# Computed density of states near the Fermi level and formation energy across crystals that contain zirconium

We calculate density of states near the Fermi level and formation energy for 9 crystals that contain zirconium with LDA, using SIESTA, and list them below.

```
crystal              DOS within 0.2 eV of the Fermi level (states/eV per atom)  formation energy (eV/atom)
ZrNb3Si4 (Pmm2)                                                           0.49                       −0.44
ZrTiW2Si4 (Pmm2)                                                          0.41                       −0.32
ZrSn2 (Cmcm)                                                              0.35                       −0.49
ZrSnSe4 (Cmmm)                                                            0.24                       −0.68
ZrNb3N4 (C2/m)                                                            0.32                       −1.83
ZrTi3Si4 (Pm)                                                             0.30                       −0.90
ZrAl (Cmcm)                                                               0.81                       −0.48
Zr2HfSe6 (P-3m1)                                                          0.30                       −1.08
ZrZn2 (cubic Laves)                                                       1.17                       −0.36
```

A higher formation energy mostly goes with a higher density of states near the Fermi level. Not every pair follows the rule. The formation energy of ZrSnSe4 is higher than that of ZrNb3N4, −0.68 eV/atom against −1.83 eV/atom, yet its density of states near the Fermi level, 0.24 states/eV per atom, is lower than that of ZrNb3N4, 0.32 states/eV per atom. Compare also ZrTiW2Si4 with ZrAl: the higher formation energy belongs to ZrTiW2Si4 at −0.32 eV/atom, against −0.48 eV/atom for ZrAl, yet ZrTiW2Si4 has the lower density of states near the Fermi level, 0.41 states/eV per atom against 0.81 states/eV per atom. At the top in density of states near the Fermi level stands ZrZn2 with 1.17 states/eV per atom, at the bottom ZrSnSe4 with 0.24 states/eV per atom.